Table of volume per atom, density and net spin moment per atom for crystals that contain tungsten

The table below lists the volume per atom, density and net spin moment per atom of 11 crystals that contain tungsten, calculated with PBEsol in VASP.

| crystal | volume per atom (Å³) | density (g/cm³) | net moment per atom (μB) |
|---|---|---|---|
| TiWSi2O8 (Pmm2) | 9.3 | 6.2 | 0.02 |
| NbV2WO8 (Imm2) | 10.7 | 6.6 | 0.35 |
| HfTi2WO8 (Imm2) | 11.1 | 7.3 | 0.13 |
| FeWO4 (P2/c) | 10.8 | 7.8 | 0.67 |
| NiWO4 (P2/c) | 10.4 | 8.1 | 0.33 |
| NbCrWN3 (Imm2) | 9.7 | 10.5 | 0.46 |
| AlFe2W (Heusler) | 12.2 | 11.0 | 0.22 |
| TiNbCo8W2 (P3m1) | 11.8 | 11.5 | 0.15 |
| Co4Ir2WMo (Amm2) | 12.4 | 15.1 | 0.18 |
| CoCuW4 (R-3m) | 15.7 | 15.1 | 0.15 |
| CoNi3W8 (Pm-3m) | 15.6 | 15.2 | 0.18 |

As a rule, the volume per atom and the density go up together here, though not in every case. HfTi2WO8 does not fit this tendency. Its volume per atom is larger than that of NbCrWN3 (11.1 Å³ against 9.7 Å³), yet its density is lower (7.3 g/cm³ against 10.5 g/cm³). Density is mass per volume, and per atom that means the mean atomic mass over the volume per atom. If mass is given in u and volume in Å³, the factor 1.6605 converts the ratio to g/cm³. The highest density belongs to CoNi3W8, and the lowest to TiWSi2O8.